### Crystals of space group Fm-3m that contain fluorine: volume per atom and density

The volume per atom and density listed here for 9 crystals of space group Fm-3m that contain fluorine are calculated values (PBE, VASP). The mean atomic mass is given by the formula rather than calculated.

| crystal | volume per atom (Å³) | mean atomic mass (u) | density (g/cm³) |
|---|---|---|---|
| ZnPb6F | 38.51 | 165.95 | 7.16 |
| As3F | 16.49 | 60.94 | 6.14 |
| Rb2AuPtF6 | 18.40 | 67.70 | 6.11 |
| NaYHf2F6 | 16.92 | 58.29 | 5.72 |
| V3F | 12.95 | 42.96 | 5.51 |
| Ba2SnF6 | 18.37 | 56.37 | 5.10 |
| YF7 | 10.70 | 27.74 | 4.30 |
| ZrTlF6 | 21.87 | 51.20 | 3.89 |
| Ca6F | 40.85 | 37.07 | 1.51 |

The density is highest for ZnPb6F (7.16 g/cm³) and lowest for Ca6F (1.51 g/cm³). Crystals with a higher mean atomic mass tend to have a higher density. Not every pair fits. Although the mean atomic mass of Rb2AuPtF6 is higher than that of As3F (67.70 u, 60.94 u), its density, 6.11 g/cm³, is lower than the 6.14 g/cm³ of As3F. Density equals the mean atomic mass divided by the volume per atom. With mass in u and volume in Å³, multiply by 1.6605 to get g/cm³.